The table lists the density and lattice parameter a of 7 crystals of space group P-43m that contain tellurium, calculated with MACE-MPA-0+D3(BJ) in MACE.

| crystal | density (g/cm³) | a (Å) |
|---|---|---|
| Zn4TeS3 | 4.6 | 5.5767 |
| Cd4TeS3 | 5.1 | 6.0361 |
| Zn4Te3S | 5.4 | 5.9346 |
| Cd4Te3S | 5.6 | 6.3606 |
| Zn3CdTe4 | 5.6 | 6.2265 |
| VCu3Te4 | 6.5 | 5.7591 |
| NbCu3Te4 | 6.5 | 5.8635 |

The mean density was 5.2 g/cm³ for the 4 crystals that contain sulfur and 6.2 g/cm³ for all other entries. Across the entries, the lattice parameter a and the density varied without a clear pattern between them.